**Computed lattice parameter a and formation energy in crystals of space group P4/nmm that contain nitrogen**

Below are 8 crystals of space group P4/nmm that contain nitrogen. Their lattice parameter a and formation energy come from PET-MAD-S 1.6 calculations run in UPET.

```
crystal   a (Å)  formation energy (eV/atom)
VN       2.8727                      -1.202
ScInN2   3.2349                      -1.065
TaMoN    3.0869                      -0.895
BaZnNF   3.7848                      -1.750
YInN2    3.4247                      -0.987
SrGeN2   3.7756                      -0.577
TaAlN    2.9129                      -0.732
CaGaN    3.5594                      -0.864
```

Of the crystals in the table, BaZnNF has the largest lattice parameter a, 3.7848 Å, and VN the smallest, 2.8727 Å. Knowing the lattice parameter a of a crystal in this set says little about its formation energy. BaZnNF and SrGeN2 have nearly the same lattice parameter a, 3.7848 Å and 3.7756 Å, yet their formation energies clearly differ: -1.750 eV/atom and -0.577 eV/atom.